This table collects calculated change in volume per atom and distance to the site's neighbours for 8 gallium-doped crystals. All values come from MACE-MPA-0+D3(BJ) calculations carried out in MACE.

| crystal | crystal structure | defect | change in volume (%) | mean distance to neighbours (Å) |
|---|---|---|---|---|
| SiGeO4 | I-4 | Ga-doped, cell of 30 atoms | 2.6 | 1.844 |
| SiO2 | P1 | Ga-doped, cell of 24 atoms | 2.2 | 1.838 |
| Si3N4 | I-43d | Ga-doped, cell of 28 atoms | 1.6 | 1.895 |
| Al2O3 | R-3c | Ga-doped, cell of 40 atoms | 0.9 | 1.986 |
| TiGeC2 | P6_3mc | Ga-doped, cell of 32 atoms | 0.2 | 2.051 |
| Zn3CdHg2Te6 | P3m1 | Ga-doped, cell of 36 atoms | 0.1 | 2.727 |
| BaZrO3 | cubic perovskite | Ga-doped, cell of 40 atoms | -1.5 | 2.078 |
| SnS2 | CdI2 type | Ga-doped, cell of 27 atoms | -1.6 | 2.500 |

On the whole, the change in volume per atom is smaller where the distance to the site's neighbours is larger. The tendency does not hold for Ga-doped SiGeO4 and Ga-doped SiO2. With a distance to the site's neighbours of 1.844 Å, Ga-doped SiGeO4 exceeds Ga-doped SiO2 (1.838 Å), while its change in volume per atom of 2.6 % is larger than the 2.2 % of Ga-doped SiO2. The distance to the site's neighbours is largest for Ga-doped Zn3CdHg2Te6 and smallest for Ga-doped SiO2, the two values being 2.727 Å and 1.838 Å.